### Crystals of space group P-62m: elastic constant C11, density and elastic constant C33

Each of the 10 crystals of space group P-62m in the table has its elastic constant C11, density and elastic constant C33 listed, as calculated with PET-OMat-S in UPET 0.3.1.

```
crystal	C11 (GPa)	density (g/cm³)	C33 (GPa)
K5LiSe3	28	2.225	23
Ti3Ta3SiGe2	288	9.772	231
Lu3Sc5S	84	5.991	83
Hf3Co3SiGe2	245	10.947	278
Ti3Ni3SiGe2	247	6.654	217
AlAu5	128	16.018	173
FeCoP	356	7.384	362
Li6CoPb2	54	5.068	148
Pd6Si2Ge	213	9.577	161
Ba2NaLiSb2	37	4.406	56
```

There is a tendency for the elastic constant C33 to be higher in crystals whose elastic constant C11 is higher. Ti3Ta3SiGe2 and Hf3Co3SiGe2 go against this. The elastic constant C11 is 288 GPa for Ti3Ta3SiGe2 and 245 GPa for Hf3Co3SiGe2, while the elastic constant C33 is 231 GPa for Ti3Ta3SiGe2 and 278 GPa for Hf3Co3SiGe2, so Ti3Ta3SiGe2 has the lower elastic constant C33 despite its higher elastic constant C11. No crystal here exceeds the elastic constant C11 of FeCoP, which is 356 GPa, and none falls below that of K5LiSe3, which is 28 GPa. The 3 crystals that contain lithium have a mean elastic constant C11 of 40 GPa. The others average 223 GPa.